I calculated the maximum gap near the Fermi level and substitution energy for 8 point defects in crystals that contain phosphorus with r2SCAN, using GPAW, and put the results in the table below.

| crystal | crystal structure | defect | max. gap near the Fermi level (eV) | substitution energy (eV) |
|---|---|---|---|---|
| B3AsP2 | Imm2 | Sn-doped, cell of 30 atoms | 1.0 | 2.610 |
| Al2InP3 | P3m1 | Zn-doped, cell of 24 atoms | 1.6 | 1.515 |
| Al4SbP3 | Cm | S-doped, cell of 32 atoms | 1.0 | 0.343 |
| Al3BAs2P2 | P3m1 | Si-doped, cell of 32 atoms | 0.7 | -0.522 |
| Al5As3P2 | R3m | Zn-doped, cell of 30 atoms | 1.4 | 1.448 |
| Cu3PSe4 | Pmn2_1 | Pd-doped, cell of 32 atoms | 0.3 | 0.655 |
| B12AsP | R3m | C-doped, cell of 56 atoms | 2.5 | 3.081 |
| CuAg2PSe4 | I-4 | As-doped, cell of 40 atoms | 0.4 | 0.257 |

The largest maximum gap near the Fermi level here belongs to C-doped B12AsP, at 2.5 eV. The smallest maximum gap near the Fermi level belongs to Pd-doped Cu3PSe4, at 0.3 eV. Broadly, the crystals with a higher substitution energy are the ones with a larger maximum gap near the Fermi level, though there are exceptions. Pd-doped Cu3PSe4 and Si-doped Al3BAs2P2 go against it. The substitution energy of Pd-doped Cu3PSe4 is higher than that of Si-doped Al3BAs2P2 (0.655 eV and -0.522 eV), but the maximum gap near the Fermi level of Pd-doped Cu3PSe4 is smaller: 0.3 eV compared with 0.7 eV.